Crystals that contain silicon and their minimum optical phonon frequency and estimated Vickers hardness

Listed here are 7 crystals that contain silicon with their minimum optical phonon frequency and estimated Vickers hardness. All values were calculated with PET-OMat-S in UPET.

| crystal | min. optical phonon at Γ (cm⁻¹) | estimated Vickers hardness (GPa) |
|---|---|---|
| Si2Ge3Sn3 (P3m1) | 29 | 4.2 |
| SiSn (P6_3mc) | 36 | 5.3 |
| Si4GeSn (P3m1) | 59 | 6.9 |
| SiGe2 (P3m1) | 63 | 7.5 |
| SiGeSnN4 (Pm) | 80 | 7.8 |
| Si3GeC2 (P3m1) | 125 | 8.0 |
| Si7C (Amm2) | 86 | 9.7 |

Among these crystals, the highest minimum optical phonon frequency belongs to Si3GeC2, at 125 cm⁻¹, and the lowest to Si2Ge3Sn3, at 29 cm⁻¹. There is a tendency for the minimum optical phonon frequency to be higher where the estimated Vickers hardness is higher. Compared with Si3GeC2, Si7C has the higher estimated Vickers hardness (9.7 GPa against 8.0 GPa), but its minimum optical phonon frequency, 86 cm⁻¹, is lower than the 125 cm⁻¹ of Si3GeC2. Taking only the 4 crystals that contain tin, the mean minimum optical phonon frequency comes to 51 cm⁻¹. The remaining crystals give 91 cm⁻¹.